## Calculated density and volume per atom for crystals that contain gallium

The table lists the density and volume per atom of 9 crystals that contain gallium, calculated with MACE-MPA-0 in MACE. Of the quantities shown, the mean atomic mass is the one set by the formula alone.

<table>
<tr><th>crystal</th><th>structure</th><th>mean atomic mass (u)</th><th>density (g/cm³)</th><th>volume per atom (Å³)</th></tr>
<tr><td>GaTe</td><td>CsCl type</td><td>99</td><td>6.68</td><td>24.5</td></tr>
<tr><td>Ga2Ag2SeS3</td><td>C2</td><td>66</td><td>4.77</td><td>23.1</td></tr>
<tr><td>GaCo</td><td>P6/mmm</td><td>64</td><td>7.52</td><td>14.2</td></tr>
<tr><td>AlGaSe2</td><td>I4/mcm</td><td>64</td><td>4.39</td><td>24.1</td></tr>
<tr><td>Ga2AsP</td><td>Pmn2_1</td><td>61</td><td>4.59</td><td>22.2</td></tr>
<tr><td>TaGaO4</td><td>I-4m2</td><td>52</td><td>6.94</td><td>12.5</td></tr>
<tr><td>ScAl2GaP4</td><td>P4/mmm</td><td>37</td><td>3.55</td><td>17.1</td></tr>
<tr><td>ScGaN2</td><td>Pmmn</td><td>36</td><td>5.59</td><td>10.6</td></tr>
<tr><td>ScAl2GaO6</td><td>Imm2</td><td>26</td><td>4.58</td><td>9.6</td></tr>
</table>

The volume per atom ranges from 9.6 Å³ for ScAl2GaO6 to 24.5 Å³ for GaTe. The mean atomic mass and the volume per atom mostly rise together across the table. Compare GaCo with Ga2AsP: the mean atomic mass is 64 u against 61 u, while the volume per atom is 14.2 Å³ against 22.2 Å³, so GaCo has the smaller volume per atom despite the higher mean atomic mass. For the rest of the table the mean volume per atom is 20.1 Å³, compared with 12.4 Å³ for the 3 crystals that contain scandium.